Defect formation energy and outward shift of the neighbours of point defects in crystals that contain aluminium

The calculations used PET-OMat-S in UPET 0.3.1 and cover 14 point defects in crystals that contain aluminium. For each, the table gives the defect formation energy and outward shift of the neighbours.

| crystal | crystal structure | defect | defect formation energy (eV) | mean outward shift of neighbours (Å) |
|---|---|---|---|---|
| Al2GaInO6 | R3 | In vacancy, cell of 39 atoms | 7.3 | 0.11 |
| Al5InN6 | Cm | N vacancy (site 3 of 6), cell of 35 atoms | 4.6 | 0.03 |
| Al6AsP5 | Pmm2 | P vacancy (site 2 of 3), cell of 23 atoms | 3.9 | -0.13 |
| Al6GaBN8 | P-42m | N vacancy (next to 3 Al and 1 Ga), cell of 31 atoms | 3.8 | -0.02 |
| Al2GaAs3 | Imm2 | Al vacancy, cell of 29 atoms | 3.8 | -0.16 |
| Al6P5N | P31m | P vacancy (site 2 of 2), cell of 35 atoms | 3.7 | -0.07 |
| AlInP2 | R3m | Al vacancy, cell of 27 atoms | 3.3 | -0.67 |
| Al5InSb6 | Pm | Sb vacancy (site 4 of 6), cell of 23 atoms | 2.8 | -0.21 |
| Ti2NbAl12Mo | Pmmm | Al-on-Ti antisite, cell of 32 atoms | 2.6 | 0.04 |
| GaAl3N4 | Pm | Ga-on-Al antisite (site 1 of 3), cell of 32 atoms | 1.9 | 0.05 |
| Al2GaSbAs2 | P3m1 | Sb-on-Ga antisite, cell of 24 atoms | 1.7 | 0.22 |
| Al3CoPtRh | P4mm | Al vacancy (next to 4 Pt and 4 Rh), cell of 23 atoms | 1.6 | -0.01 |
| GaAl3As4 | R3m | Ga-on-Al antisite (site 1 of 3), −2% biaxial strain in the (0001) plane, cell of 32 atoms | 0.3 | 0.01 |
| Mg2AlIn | P2/m | Al-on-Mg antisite (next to 4 Al, 2 In and 6 Mg), cell of 32 atoms | 0.2 | -0.03 |

The largest outward shift of the neighbours in the table belongs to the Sb-on-Ga antisite in Al2GaSbAs2, at 0.22 Å, and the smallest outward shift of the neighbours to the Al vacancy in AlInP2, at -0.67 Å. In this table, the defect formation energy and the outward shift of the neighbours show no clear relation. All defects are neutral. Their energies refer to atoms exchanged with the pure elements.